The entries in the table are the bulk modulus, density and elastic constant C44 of 14 crystals that contain iron, computed with PET-OMat-S in UPET.

\begin{tabular}{lrrr}
\hline
crystal & bulk modulus (GPa) & density (g/cm³) & C44 (GPa) \\
\hline
FeNi3Pt4 (P-4m2) & 210.7 & 15.8 & 102 \\
Fe3SnC (Pm-3m) & 205.9 & 8.9 & 108 \\
Fe2Co3Ni3 (P-4m2) & 175.1 & 8.8 & 138 \\
FeCo2Ni (P4mm) & 165.0 & 8.7 & 112 \\
Fe2Co2Ni3 (I4mm) & 157.2 & 8.7 & 112 \\
LuFeNiO4 (R3m) & 150.8 & 6.8 & 67 \\
Fe8Co3Ni (Pm-3m) & 132.0 & 6.9 & 16 \\
AlFe6AsN2 (I-42m) & 131.9 & 7.2 & 63 \\
Sr2FeTeO6 (Fm-3m) & 119.4 & 5.7 & 67 \\
FeCo6Sb (P4/mmm) & 116.9 & 9.3 & 102 \\
ZrHfFe4 (P-6m2) & 105.7 & 9.6 & 55 \\
Fe5CoSe6 (P-3m1) & 90.6 & 6.8 & 18 \\
Ga4Fe (Im-3m) & 87.7 & 6.4 & 48 \\
KScFe2O4 (P4/mmm) & 72.2 & 4.0 & 5 \\
\hline
\end{tabular}

As a rule, though not always, a crystal with a higher elastic constant C44 also has a higher bulk modulus. The trend does not hold for FeCo2Ni and FeNi3Pt4. With 112 GPa, FeCo2Ni has the higher elastic constant C44 (against 102 GPa for FeNi3Pt4), but its bulk modulus is lower: 165.0 GPa against 210.7 GPa. Of the crystals listed, FeNi3Pt4 has the highest bulk modulus, 210.7 GPa, and KScFe2O4 the lowest, 72.2 GPa.